The surface energy and work function of 13 films with (110) faces were obtained from PBEsol calculations performed with VASP and are collected in the table.

| crystal | crystal structure | film | surface energy (J/m²) | work function (eV) |
|---|---|---|---|---|
| TiPdSi(110) | half-Heusler | 6.2 Å | 2.234 | 4.20 |
| NbP(110) | I4_1md | 8.2 Å | 2.493 | 4.00 |
| Hf6Al2CN(110) | C2/m | 6.3 Å | 2.499 | 3.49 |
| ScS(110) | rock salt | 10.9 Å | 1.087 | 3.04 |
| TiVCN(110) | P4/mmm | 4.1 Å | 1.651 | 3.34 |
| LiZn(110) | CsCl type | 17.2 Å | 0.662 | 3.42 |
| HfPtGe(110) | half-Heusler | 8.6 Å | 2.176 | 4.20 |
| ZrN(110) | rock salt | 14.5 Å | 2.875 | 2.86 |
| LiGaAg2(110) | Heusler | 8.8 Å | 0.918 | 4.15 |
| TiRu(110) | CsCl type | 8.6 Å | 2.847 | 4.68 |
| TiCo(110) | CsCl type | 4.1 Å | 1.976 | 4.12 |
| NbCoPb(110) | half-Heusler | 8.5 Å | 1.972 | 4.27 |
| Co(110) | fcc | 7.4 Å | 2.873 | 4.49 |

No systematic dependence of the work function on the surface energy can be discerned from these data.